**Crystals that contain antimony: effective electron mass and minimum direct gap**

I calculated the effective electron mass and minimum direct gap of 7 crystals that contain antimony with LDA, using Quantum ESPRESSO, and the values are collected in the table below. Before these calculations I had relaxed the crystal structures with PBEsol.

| crystal | structure | electron mass (mₑ) | minimum direct gap (eV) |
|---|---|---|---|
| Al2SbAs | F-43m | 0.1 | 0.4 |
| Al5SbAs4 | R3m | 0.3 | 0.6 |
| Al3SbAs2 | Imm2 | 0.3 | 1.0 |
| Ba2LaSbO6 | R-3 | 0.6 | 4.0 |
| Li2TaSbO6 | R3 | 0.7 | 3.5 |
| Cs3Sb2Cl9 | P321 | 0.9 | 2.2 |
| Rb3Sb2Cl9 | P321 | 0.9 | 2.3 |

- Ba2LaSbO6 comes out on top in minimum direct gap at 4.0 eV, while Al2SbAs sits at the bottom with 0.4 eV.
- I see a general trend: a larger effective electron mass usually comes with a larger minimum direct gap.
- Compare Cs3Sb2Cl9 with Ba2LaSbO6. The effective electron mass of Cs3Sb2Cl9 is 0.9 mₑ, that of Ba2LaSbO6 0.6 mₑ, but the minimum direct gap of Cs3Sb2Cl9, 2.2 eV, is smaller than that of Ba2LaSbO6, 4.0 eV.
- Split by whether they contain aluminium, the crystals give mean minimum direct gaps of 0.7 eV (those 3) and 3.0 eV (the rest).